Change in volume per atom, distance to the site's neighbours and substitution energy of nitrogen-doped crystals: calculated values

I ran SevenNet-l3i5 calculations in SevenNet for 8 nitrogen-doped crystals, and the table gives their change in volume per atom, distance to the site's neighbours and substitution energy.

```
crystal    crystal structure                     defect  change in volume (%)  mean distance to neighbours (Å)  substitution energy (eV)
TiC                rock salt  N-doped, cell of 32 atoms                  -0.4                           2.1748                     -2.08
ZrHfAl4C5                R3m  N-doped, cell of 33 atoms                  -0.9                           2.0545                     -3.02
AlAgO2              P6_3/mmc  N-doped, cell of 32 atoms                   0.2                           1.9823                      4.77
ZnO                 P4_2/mnm  N-doped, cell of 32 atoms                  -0.1                           1.9619                      4.18
Li4RhH4                 I4/m  N-doped, cell of 36 atoms                   1.7                           1.9339                      0.47
BaSrTi2O6               Amm2  N-doped, cell of 30 atoms                  -0.2                           1.9286                      4.95
SrTiO3      cubic perovskite  N-doped, cell of 40 atoms                   0.4                           1.9257                      4.86
SiO2                  P6_322  N-doped, cell of 36 atoms                   0.7                           1.6677                      5.37
```

The substitution energy and the distance to the site's neighbours tend to move in opposite directions in this set. N-doped AlAgO2 does not follow this: its substitution energy is higher than that of N-doped Li4RhH4 (4.77 eV against 0.47 eV), yet its distance to the site's neighbours is larger (1.9823 Å against 1.9339 Å).